## Crystals that contain aluminium: calculated volume per atom and density

Listed here are 12 crystals that contain aluminium together with their volume per atom and density, as calculated in VASP at the r2SCAN level. The mean atomic mass given for each crystal follows from its formula alone. Not all of these crystals need be possible to make. Calculations like these do not decide that, and some exist only on paper.

| crystal | structure | volume per atom (Å³) | mean atomic mass (u) | density (g/cm³) |
|---|---|---|---|---|
| Al3Cu | P4/mmm | 14.6 | 36.12 | 4.122 |
| Al3InAs4 | Pm | 24.1 | 61.93 | 4.260 |
| AlAg | Pbcm | 16.3 | 67.43 | 6.855 |
| AlBN2 | Pmn2_1 | 8.0 | 16.45 | 3.407 |
| BaNb2Al2Pb3O12 | I4mm | 12.4 | 59.53 | 7.979 |
| TiAlNi4 | F-43m | 11.9 | 51.60 | 7.175 |
| Al2In4As3P3 | Cm | 25.1 | 69.24 | 4.575 |
| AlIn4Sb3P2 | Imm2 | 29.9 | 91.35 | 5.070 |
| La2AlRuO6 | P4/mmm | 11.6 | 50.19 | 7.179 |
| Al3BSb4 | Pmm2 | 26.8 | 72.35 | 4.484 |
| ZnAl2Se4 | spinel | 21.2 | 62.18 | 4.872 |
| Al2SbAs | P-3m1 | 20.7 | 62.66 | 5.026 |

The volume per atom is largest for AlIn4Sb3P2, at 29.9 Å³, and smallest for AlBN2, at 8.0 Å³. As a rule, though not always, a higher mean atomic mass comes with a larger volume per atom. AlAg does not follow this pattern: its mean atomic mass is higher than that of Al3InAs4 (67.43 u against 61.93 u), yet its volume per atom is smaller (16.3 Å³ against 24.1 Å³). Likewise, TiAlNi4 has a higher mean atomic mass than Al3Cu (51.60 u and 36.12 u respectively), although its volume per atom, 11.9 Å³, is smaller than the 14.6 Å³ found for Al3Cu. Splitting the table, the 3 crystals that contain indium give a mean volume per atom of 26.4 Å³, while the others give 15.9 Å³.